### Formation energy and density of states near the Fermi level across crystals that contain lithium

The table below lists formation energy and density of states near the Fermi level for 7 crystals that contain lithium. All values were calculated with PBE+D4 in CP2K 2026.2.

\begin{tabular}{lrrr}
\hline
crystal & structure & formation energy (eV/atom) & DOS within 0.2 eV of the Fermi level (states/eV per atom) \\
\hline
LiAgH3 & R3c & 0.02 & 0.09 \\
LiGaSeS & P3m1 & -0.68 & 0.19 \\
LiMgBi & P4/nmm & -0.37 & 0.24 \\
Li2Zn & R3m & -0.02 & 0.38 \\
CaLiAlAs2 & Pmmm & -0.20 & 0.45 \\
LiAgCl3 & R3c & -1.04 & 0.57 \\
KLiBr3 & R-3c & -1.43 & 1.09 \\
\hline
\end{tabular}

Crystals with a higher density of states near the Fermi level mostly have a lower formation energy. It is a tendency, not a strict rule. Li2Zn is one case that doesn't fit. Its density of states near the Fermi level of 0.38 states/eV per atom is higher than the 0.19 states/eV per atom of LiGaSeS. Its formation energy of -0.02 eV/atom is higher than the -0.68 eV/atom of LiGaSeS.